Density, effective electron mass and effective hole mass in a set of crystals that contain cadmium

The table covers 6 crystals that contain cadmium. Its columns give the density, effective electron mass and effective hole mass, computed with PBE+D3(BJ)+U in VASP.

```
crystal               density (g/cm³)  electron mass (mₑ)  hole mass (mₑ)
MgZn2CdS4 (P3m1)                 3.90               0.202            0.60
Mg2Zn3CdSe3S3 (P31m)             4.22               0.179            0.49
MgZn3Cd2Se3S3 (P31m)             4.67               0.155            0.40
Mg2Zn3CdSe6 (P31m)               4.70               0.136            0.38
MgZn3Cd2Se6 (P31m)               5.11               0.116            0.33
Li4ZnCd3As4 (P-43m)              5.29               0.037            0.10
```

The highest density belongs to Li4ZnCd3As4, with 5.29 g/cm³. The lowest density belongs to MgZn2CdS4, with 3.90 g/cm³. Sort by effective electron mass and you sort by density backwards. Not one crystal is out of place. The mean density is 4.26 g/cm³ for the 3 crystals that contain sulfur, and 5.03 g/cm³ for the rest. A calculation cannot show that a crystal can be made. Some of those listed exist only on paper.